**Notes on change in volume per atom and maximum gap near the Fermi level of point defects in crystals that contain nitrogen**

This table holds the change in volume per atom and maximum gap near the Fermi level of 13 point defects in crystals that contain nitrogen, calculated with r2SCAN in VASP.

| crystal | crystal structure | defect | change in volume (%) | max. gap near the Fermi level (eV) |
|---|---|---|---|---|
| Hf3N4 | I-43d | Ge-doped, cell of 28 atoms | 5.22 | 0.57 |
| AlN | wurtzite | 25% C | 4.45 | 2.92 |
| Sc3Al2N5 | R-3m | S-doped, cell of 40 atoms | 2.86 | 0.91 |
| Y3Sc2InN6 | P2/m | Ca-doped, cell of 24 atoms | 2.10 | 1.18 |
| CuCSN | P6_3mc | Zn-doped, cell of 32 atoms | 1.08 | 1.45 |
| ScAl2Ga3N6 | Cm | 8.33% C | 1.05 | 1.59 |
| SiGe5N8 | Pm | Ga-doped, cell of 28 atoms | 1.02 | 2.73 |
| AlGa2N3 | Immm | 6.67% C | 0.94 | 1.43 |
| YSc2In3N6 | Cm | 8.33% O | 0.68 | 1.33 |
| Sc4Ga2InN7 | I4mm | 7.14% O | 0.49 | 0.95 |
| PtN2 | Pa-3 | Ir-doped, cell of 24 atoms | 0.28 | 1.11 |
| Sc3AlIn2N6 | Cm | 8.33% O | -0.03 | 1.74 |
| Sr2BrN | R-3m | O-doped, cell of 28 atoms | -1.11 | 2.20 |

I get the largest maximum gap near the Fermi level for AlN with 25% C, at 2.92 eV, and the smallest maximum gap near the Fermi level for Ge-doped Hf3N4, at 0.57 eV. I see no clear relation between maximum gap near the Fermi level and change in volume per atom in this table.